**Calculated density of states near the Fermi level and distance to the site's neighbours for point defects in crystals that contain tungsten**

Each row gives density of states near the Fermi level and distance to the site's neighbours for one of 9 point defects in crystals that contain tungsten. The numbers were calculated with PBE+D3(BJ), using GPAW 26.7.0.

| crystal | crystal structure | defect | DOS within 0.4 eV of the Fermi level (states/eV per atom) | mean distance to neighbours (Å) |
|---|---|---|---|---|
| NbWSe2S2 | P3m1 | As-doped, cell of 24 atoms | 0.415 | 2.574 |
| NbW2MoSe8 | Pmm2 | S-doped, cell of 24 atoms | 0.281 | 2.416 |
| W3MoTe8 | Pm | 12.5% Bi | 0.373 | 2.853 |
| NbWSe4 | P-6m2 | Mo-doped, cell of 24 atoms | 0.397 | 2.544 |
| HfTaW2Se8 | P-6m2 | 4.17% P | 0.346 | 2.529 |
| TaWSe3S | P3m1 | 25% Nb | 0.472 | 2.525 |
| TaWS4 | P-6m2 | V-doped, cell of 24 atoms | 0.312 | 2.387 |
| TaWSe2S2 | P3m1 | 25% As | 0.394 | 2.789 |
| HfWS4 | P-6m2 | 25% P | 0.257 | 2.715 |

The distance to the site's neighbours ranges from 2.387 Å for V-doped TaWS4 to 2.853 Å for W3MoTe8 with 12.5% Bi. In these crystals, distance to the site's neighbours and density of states near the Fermi level do not appear to be related in any clear way. HfTaW2Se8 with 4.17% P and TaWSe3S with 25% Nb have nearly the same distance to the site's neighbours, 2.529 Å and 2.525 Å. Their density of states near the Fermi level differs clearly: 0.346 states/eV per atom against 0.472 states/eV per atom.